The following table presents calculated values of the maximum atomic spin moments for 6 crystals of space group R3m. The calculations were performed in VASP with r2SCAN. Structural relaxation had been carried out beforehand with PBE, and the resulting structures were used without further change. Whereas the other quantities were calculated, the mean atomic mass is fixed by the chemical formula.

```
crystal	max. spin moment of an atom (μB)	mean atomic mass (u)
MnCdTe2	4.436	105.64
CrAgTe2	3.288	103.77
CrAgSe2	3.116	79.45
Co2Cu2Ag	1.979	70.57
CrAgS2	3.048	56.00
MgCr4S8	2.991	37.60
```

A tendency can be observed for the mean atomic mass to be higher in crystals whose maximum atomic spin moment is larger, though not without exceptions. Compared with Co2Cu2Ag, CrAgS2 has the larger maximum atomic spin moment (3.048 μB against 1.979 μB) and nevertheless the lower mean atomic mass (56.00 u against 70.57 u), contrary to the tendency. The maximum atomic spin moment increases monotonically along CrAgS2 3.048 μB, CrAgSe2 3.116 μB, CrAgTe2 3.288 μB, a series in which one element descends a group of the periodic table.